Calculated maximum atomic spin moment, energy above the bulk and density of states near the Fermi level of single layers

We calculated the maximum atomic spin moment, energy above the bulk and density of states near the Fermi level of 12 single layers with PBE+D3(BJ) in GPAW. The results are collected in the table below.

```
crystal,max. spin moment of an atom (μB),energy above the bulk (J/m²),DOS within 0.2 eV of the Fermi level (states/eV per atom)
NiPS3,1.2,0.4,0.2
NiPSeS2,1.2,0.4,0.3
TiVSnS6,0.8,0.5,0.4
NbCrS4,0.8,0.6,0.4
NbVS4,1.0,0.6,0.5
Mn4TeSe3,1.5,0.5,0.5
V2AsPS6,1.7,0.4,0.5
TiVTe4,1.2,0.6,0.6
Fe2PBr,2.3,0.5,0.6
VMn2SbTe5,4.0,0.7,0.6
ZrHfVSe6,1.7,0.4,0.6
MnCo2O6,2.7,0.3,0.7
```

For the 3 crystals that contain manganese, the mean maximum atomic spin moment is 2.7 μB, compared with 1.3 μB for the others. Crystals with a larger maximum atomic spin moment mostly have a higher density of states near the Fermi level as well. This is a tendency, not a strict rule. The tendency does not hold for V2AsPS6 and TiVTe4. For V2AsPS6, the maximum atomic spin moment is 1.7 μB and the density of states near the Fermi level is 0.5 states/eV per atom. For TiVTe4, they are 1.2 μB and 0.6 states/eV per atom. So V2AsPS6 has the larger maximum atomic spin moment but the lower density of states near the Fermi level. The tendency also fails for NiPS3 and TiVSnS6. NiPS3 has the larger maximum atomic spin moment of the two (1.2 μB and 0.8 μB), yet the density of states near the Fermi level of NiPS3, 0.2 states/eV per atom, is lower than the 0.4 states/eV per atom of TiVSnS6.